Defect formation energy and maximum shift of a host atom of point defects in crystals that contain molybdenum

For 12 point defects in crystals that contain molybdenum, the table gives the defect formation energy and maximum shift of a host atom as calculated with PET-OMat-S. The calculations were run in UPET 0.3.1.

\begin{tabular}{lrrrr}
\hline
crystal & crystal structure & defect & defect formation energy (eV) & max. shift of a host atom (Å) \\
\hline
MoSi2C3 & P3m1 & Cu interstitial, cell of 25 atoms & 2.796 & 0.182 \\
Ti2NbAl12Mo & Pmmm & Mo-on-Al antisite (site 6 of 6), cell of 32 atoms & 1.250 & 0.099 \\
GaMo4Se4S4 & Cm & Ga interstitial, cell of 27 atoms & 2.118 & 0.216 \\
NbMoN2 & P-6m2 & Mo-on-Nb antisite, cell of 36 atoms & 1.365 & 0.027 \\
TiAl5CoMo & P4/mmm & Al vacancy (next to 8 Al and 4 Mo), cell of 31 atoms & 1.990 & 0.097 \\
NbWMoSi6 & Fmm2 & Si vacancy (next to 1 Mo, 1 Nb, 5 Si and 3 W), cell of 26 atoms & 2.657 & 0.086 \\
RuMo & WC type & Ru vacancy, +1.2\% biaxial strain in the (0001) plane, cell of 35 atoms & 2.726 & 0.050 \\
TaW6Mo & R-3m & Mo vacancy, cell of 31 atoms & 3.742 & 0.038 \\
Al10WMo & P312 & Al vacancy (site 5 of 5), cell of 35 atoms & 1.551 & 0.096 \\
PtIrMo6 & Pm-3 & Ir-on-Pt antisite, cell of 32 atoms & 0.033 & 0.011 \\
MoC & WC type & C interstitial, cell of 37 atoms & 4.378 & 0.068 \\
MoSiC2 & P6\_3mc & C interstitial, cell of 33 atoms & 1.954 & 0.183 \\
\hline
\end{tabular}

- Of all the crystals here, the C interstitial in MoC has the highest defect formation energy (4.378 eV), while the Ir-on-Pt antisite in PtIrMo6 has the lowest (0.033 eV).
- Knowing the maximum shift of a host atom of one of these crystals doesn't tell you much about its defect formation energy.
- If you separate the 3 crystals that contain carbon from the others, the mean defect formation energy comes to 3.043 eV for them and 1.937 eV for the rest.

For these energies, the defects are taken as neutral, and any atoms added or removed are exchanged with the pure elements.